Surface energy, electron affinity, mean nearest-neighbour distance and band gap of films with (11-20) faces

For 14 films with (11-20) faces, the surface energy, electron affinity, mean nearest-neighbour distance and band gap given below were calculated with r2SCAN, using the unnamed code.

```
crystal,crystal structure,film,surface energy (J/m²),electron affinity (eV),mean nearest-neighbour distance (Å),band gap (eV)
Cs3K2AgSb2(11-20),R-3m,9.3 Å,0.3,2.05,3.23,0.509
CaCu2S2(11-20),P-3m1,15.4 Å,0.7,2.44,2.41,1.565
Mg2ZnO3(11-20),P-3m1,6.0 Å,2.1,3.08,1.99,1.874
ZnS(11-20),wurtzite,5.8 Å,0.5,3.17,2.27,3.292
ScInN2(11-20),R-3m,11.5 Å,2.3,3.56,2.19,0.643
MgZnHgTe3(11-20),P3m1,9.0 Å,0.2,3.76,2.69,1.767
Cd2TeSe(11-20),P3m1,9.1 Å,0.2,3.92,2.66,1.927
GaCdSbSe(11-20),R3m,19.4 Å,0.4,4.07,2.55,1.049
BeCdHgSe3(11-20),P3m1,6.1 Å,0.2,4.14,2.40,1.802
AlGaO3(11-20),R-3,9.9 Å,1.9,4.30,1.85,3.031
GaAlP2(11-20),P3m1,5.7 Å,0.9,4.46,2.33,1.511
In2PN(11-20),P3m1,9.7 Å,0.5,4.73,2.22,0.467
Cd3SeS2(11-20),P-3m1,7.7 Å,0.6,4.74,2.58,0.612
ZnAl4As4Se(11-20),R3m,6.0 Å,0.8,4.82,2.41,0.719
```

Where the mean nearest-neighbour distance is larger, the surface energy is mostly lower. Although Cd3SeS2(11-20) has a larger mean nearest-neighbour distance than BeCdHgSe3(11-20) (2.58 Å and 2.40 Å), its surface energy of 0.6 J/m² is higher than the 0.2 J/m² of BeCdHgSe3(11-20). Another exception concerns ZnAl4As4Se(11-20) and ZnS(11-20). The mean nearest-neighbour distance of ZnAl4As4Se(11-20), 2.41 Å, is larger than that of ZnS(11-20), 2.27 Å, yet the surface energy of ZnAl4As4Se(11-20), 0.8 J/m², is higher than that of ZnS(11-20), 0.5 J/m². Although their mean nearest-neighbour distance is almost equal, 2.19 Å for ScInN2(11-20) and 2.22 Å for In2PN(11-20), the two differ clearly in surface energy: 2.3 J/m² against 0.5 J/m². The 4 crystals in the table that contain cadmium differ in mean surface energy from the others: 0.3 J/m² compared with 1.0 J/m².